Below are 12 crystals of space group R-3m that contain bismuth. The columns give their mean nearest-neighbour distance and band gap. These values come from r2SCAN calculations in VASP 6.6.1. The mean atomic mass does not come from the calculations. The formula fixes it.

```
crystal     mean nearest-neighbour distance (Å)  band gap (eV)  mean atomic mass (u)
NaBiS2                                   2.8579          1.827                  74.0
KBiS2                                    2.9375          1.779                  78.0
LiBiS2                                   2.7537          1.760                  70.0
RbBiS2                                   2.9752          1.685                  89.6
LiBiSe2                                  2.8672          1.389                  93.5
CsBiTe2                                  3.3450          1.322                 149.3
CuBiF4                                   2.2946          1.062                  58.1
CuBiS2                                   2.6548          0.450                  84.2
V3Bi2                                    2.6837          0.000                 114.2
Bi4Se3                                   2.9562          0.000                 153.3
Zr2AlRh4Bi                               2.6435          0.000                 103.8
Pd6GeBi                                  2.6270          0.000                 115.0
```

- The mean atomic mass mostly falls as the band gap grows. A few crystals may break this pattern.
- Compare KBiS2 with CuBiF4. The band gap is larger for KBiS2, at 1.779 eV against 1.062 eV. The mean atomic mass of KBiS2, 78.0 u, is nevertheless higher than that of CuBiF4, 58.1 u.
- In the series LiBiS2 1.760 eV, NaBiS2 1.827 eV, KBiS2 1.779 eV, RbBiS2 1.685 eV, one element moves down its group. The band gap neither rises nor falls all the way.
- Among the crystals here, 5 contain sulfur. For these, the band gap averages 1.500 eV. For all others it averages 0.539 eV.